This entry recorded the formation energy, mean nearest-neighbour distance and density of 7 crystals that contain oxygen. All values were calculated at the MACE-MPA-0+D3(BJ) level with MACE.

```
crystal	structure	formation energy (eV/atom)	mean nearest-neighbour distance (Å)	density (g/cm³)
Sr2NbAlO6	Fm-3m	-3.21	2.0901	5.4
Ba2HfTiO6	Amm2	-3.47	2.1367	7.1
SrTi2PbO6	P4/mmm	-2.95	2.1292	6.6
KYTi2O6	Amm2	-3.21	2.0229	4.5
SrTiAl2O6	I-42m	-3.04	1.9637	4.7
CsRb3As4O8	Pm	-1.69	2.0558	4.2
LiGaO2	P4_12_12	-2.21	1.8713	4.0
```

- Of the crystals listed, Ba2HfTiO6 had the largest mean nearest-neighbour distance, 2.1367 Å, and LiGaO2 had the smallest mean nearest-neighbour distance, 1.8713 Å.
- The crystals with the larger mean nearest-neighbour distance generally also had the higher density.
- The tendency did not hold for CsRb3As4O8 and SrTiAl2O6. With a larger mean nearest-neighbour distance (2.0558 Å against 1.9637 Å), CsRb3As4O8 nevertheless had the lower density of the two (4.2 g/cm³ against 4.7 g/cm³).

Whether every one of these crystals can be made was not shown by these calculations. Some of them exist only on paper.